The table below gives the effective electron mass and minimum direct gap of 13 crystals that contain arsenic, calculated with HLE17 in VASP 6.6.1. Each structure had already been relaxed with r2SCAN, and these calculations were performed on the resulting geometries. The mean atomic mass is not a calculated result but follows directly from the chemical formula.

| crystal | electron mass (mₑ) | minimum direct gap (eV) | mean atomic mass (u) |
|---|---|---|---|
| MgAs2O6 (P-42_1m) | 0.245 | 0.390 | 30.0 |
| Al4AsP3 (Amm2) | 0.366 | 2.600 | 34.5 |
| Al3B2As3P2 (R3m) | 0.286 | 0.900 | 38.9 |
| Al3Ga2As3P2 (R3m) | 0.159 | 1.683 | 50.7 |
| Al2GaAs2P (I-4m2) | 0.146 | 1.964 | 50.8 |
| Al3Ga2As4P (Imm2) | 0.123 | 1.748 | 55.1 |
| Al3In2As3P2 (R3m) | 0.113 | 1.176 | 59.7 |
| AlInAsP (P3m1) | 0.105 | 1.112 | 61.9 |
| Al2GaSbAs2 (I-4m2) | 0.088 | 1.145 | 65.9 |
| Ga2BSbAs2 (P3m1) | 0.061 | 0.837 | 70.3 |
| AlIn2As2P (Cm) | 0.071 | 0.912 | 72.9 |
| ZnBeSn2As4 (I-42m) | 0.047 | 0.428 | 76.4 |
| Al2GaBiAs2 (I-4m2) | 0.034 | 0.376 | 80.4 |

The effective electron mass and the mean atomic mass broadly move in opposite directions: entries whose effective electron mass is larger mostly have a mean atomic mass that is lower. Al4AsP3 and MgAs2O6 illustrate an exception: the effective electron mass of Al4AsP3 (0.366 mₑ) is larger than that of MgAs2O6 (0.245 mₑ), but the mean atomic mass of Al4AsP3 (34.5 u) is higher than that of MgAs2O6 (30.0 u). In terms of effective electron mass, Al4AsP3 (0.366 mₑ) and Al2GaBiAs2 (0.034 mₑ) mark the two ends of the range.